# Data on electron affinity, band gap and ionisation energy for films with (110) faces

Calculations with optB86b-vdW in VASP 6.6.1 supplied the electron affinity, band gap and ionisation energy shown here for 6 films with (110) faces. Relaxation of the structures had been done with r2SCAN ahead of these runs.

| crystal | crystal structure | film | electron affinity (eV) | band gap (eV) | ionisation energy (eV) |
|---|---|---|---|---|---|
| InAs(110) | zinc blende | 4.3 Å | 3.7 | 1.48 | 5.198 |
| InAgSe2(110) | I-42d | 13.1 Å | 4.9 | 0.78 | 5.693 |
| Ge2N2O(110) | Cmc2_1 | 19.7 Å | 4.5 | 2.20 | 6.701 |
| ZnTe(110) | zinc blende | 8.6 Å | 3.6 | 1.74 | 5.316 |
| PbO2(110) | rutile | 7.1 Å | 7.4 | 0.36 | 7.756 |
| PaYO4(110) | I4_1/amd | 7.5 Å | 2.2 | 2.90 | 5.110 |

Sorting by electron affinity shows a tendency: the larger the electron affinity, the higher the ionisation energy, with some departures. For InAs(110) (electron affinity 3.7 eV, ionisation energy 5.198 eV) and ZnTe(110) (electron affinity 3.6 eV, ionisation energy 5.316 eV), the tendency fails: the larger electron affinity belongs to InAs(110), yet its ionisation energy is lower. PbO2(110) has the largest electron affinity in the table, at 7.4 eV, and PaYO4(110) the smallest, at 2.2 eV.